The table below lists the minimum direct gaps of 15 crystals of space group R3 that contain oxygen, as calculated with GLLB-SC in GPAW 26.7.0. Prior to these calculations, each crystal structure was relaxed with PBE. No calculation is needed for the mean atomic mass, which is determined by the formula of each crystal.

| crystal | mean atomic mass (u) | minimum direct gap (eV) |
|---|---|---|
| Sc3GaO6 | 30.06 | 7.4 |
| ScAl2GaO6 | 26.46 | 7.3 |
| Na2TaNbO6 | 41.58 | 6.9 |
| AlGaO3 | 28.94 | 6.2 |
| MgZnSiGeO6 | 28.64 | 5.8 |
| NaLiTaNbO6 | 39.98 | 5.6 |
| NaLiNb2O6 | 31.17 | 5.6 |
| MgTi2CdO6 | 32.84 | 5.4 |
| AlGa3O6 | 33.21 | 5.4 |
| Li2TaAsO6 | 36.57 | 5.1 |
| KLiTa2O6 | 50.39 | 5.0 |
| Na2TiWO6 | 37.37 | 4.1 |
| AlGaIn2O6 | 42.23 | 4.0 |
| Ga3InO6 | 42.00 | 3.9 |
| AlIn3O6 | 46.74 | 3.6 |

The minimum direct gap and the mean atomic mass are seen to move in opposite directions in most cases, so that crystals with a larger minimum direct gap tend to show a lower mean atomic mass. An exception to this is found in Na2TaNbO6 and MgTi2CdO6. The minimum direct gap of Na2TaNbO6 is larger (6.9 eV against 5.4 eV), yet its mean atomic mass is higher, at 41.58 u compared with 32.84 u. If the crystals that contain indium are taken separately, 3 in number, their mean minimum direct gap is found to be 3.8 eV, compared with 5.8 eV for the remainder. The largest minimum direct gap in the table is found for Sc3GaO6, at 7.4 eV, and the smallest minimum direct gap for AlIn3O6, at 3.6 eV.